**Table of volume per atom, band gap and effective electron mass for crystals of three elements**

This table holds calculated volume per atom, band gap and effective electron mass for 9 crystals of three elements. The method is r2SCAN+rVV10, and the program is VASP. The mean atomic mass is not a calculated result. It follows from the formula.

| crystal | structure | volume per atom (Å³) | mean atomic mass (u) | band gap (eV) | electron mass (mₑ) |
|---|---|---|---|---|---|
| BiSbSe3 | R3m | 28.111 | 113.5 | 0.356 | 0.1 |
| SbSI | Pnma | 30.137 | 93.6 | 1.869 | 0.4 |
| BiClO | P4/nmm | 18.593 | 86.8 | 2.986 | 0.4 |
| GaInSe3 | R3m | 25.503 | 84.3 | 0.730 | 0.1 |
| LiInSe2 | Pna2_1 | 26.000 | 69.9 | 2.158 | 0.2 |
| GeSnO2 | P4mm | 15.332 | 55.8 | 0.677 | 0.3 |
| CrClO | Pmmn | 15.711 | 34.5 | 1.450 | 1.5 |
| GaBN2 | Pmma | 11.636 | 27.1 | 2.601 | 0.5 |
| MnH2O2 | P-3m1 | 8.633 | 17.8 | 1.188 | 0.4 |

The volume per atom ranges from 8.633 Å³ for MnH2O2 up to 30.137 Å³ for SbSI. Crystals with a higher mean atomic mass mostly have a larger volume per atom too. LiInSe2 and BiClO are one counterexample. The mean atomic mass of BiClO (86.8 u) is higher than that of LiInSe2 (69.9 u), but the volume per atom of BiClO (18.593 Å³) is smaller than that of LiInSe2 (26.000 Å³). If we group by whether the crystals contain selenium, the 3 that do average 26.538 Å³ in volume per atom, and the others 16.674 Å³.